Table of elastic constant C12, density, maximum zone-centre phonon frequency without LO shift and elastic constant C44, crystals that contain nickel

This table holds calculated elastic constant C12, density, maximum zone-centre phonon frequency without LO shift and elastic constant C44 for 10 crystals that contain nickel. The calculations used PET-OMat-S as implemented in UPET.

| crystal | structure | C12 (GPa) | density (g/cm³) | max. phonon at Γ, no LO shift (cm⁻¹) | C44 (GPa) |
|---|---|---|---|---|---|
| Ni2Pd | P6_3/mmc | 260.5 | 9.767 | 253.5 | 11.9 |
| TaCoNiRu | F-43m | 232.8 | 12.158 | 180.4 | 105.6 |
| NiCuPt | P3m1 | 137.7 | 13.511 | 259.5 | 60.6 |
| CrNi4 | I4/m | 135.4 | 8.825 | 283.2 | 148.9 |
| MnFe2Ni12Pd | R-3m | 118.7 | 8.944 | 299.2 | 75.3 |
| CaZrNi10 | P6/mmm | 108.2 | 7.561 | 367.3 | 72.7 |
| NiPdSn2 | P-3m1 | 97.5 | 8.763 | 228.9 | 61.5 |
| Ni3CuAu2Sn6 | P-3m1 | 74.1 | 9.555 | 241.7 | 47.3 |
| Zr6ZnNi | Pm-3 | 58.2 | 6.881 | 223.7 | 14.0 |
| Fe2Co2Ni3 | I4mm | 44.7 | 8.734 | 290.8 | 112.3 |

NiCuPt has the highest density in the table (13.511 g/cm³), and Zr6ZnNi has the lowest density (6.881 g/cm³). A higher density mostly goes with a higher elastic constant C12 in this table.

NiCuPt runs against this: its density is higher than that of Ni2Pd (13.511 g/cm³ against 9.767 g/cm³), yet its elastic constant C12 is lower (137.7 GPa against 260.5 GPa). For CrNi4 and Fe2Co2Ni3 the density agrees closely (8.825 g/cm³, 8.734 g/cm³), while the elastic constant C12 differs clearly (135.4 GPa, 44.7 GPa).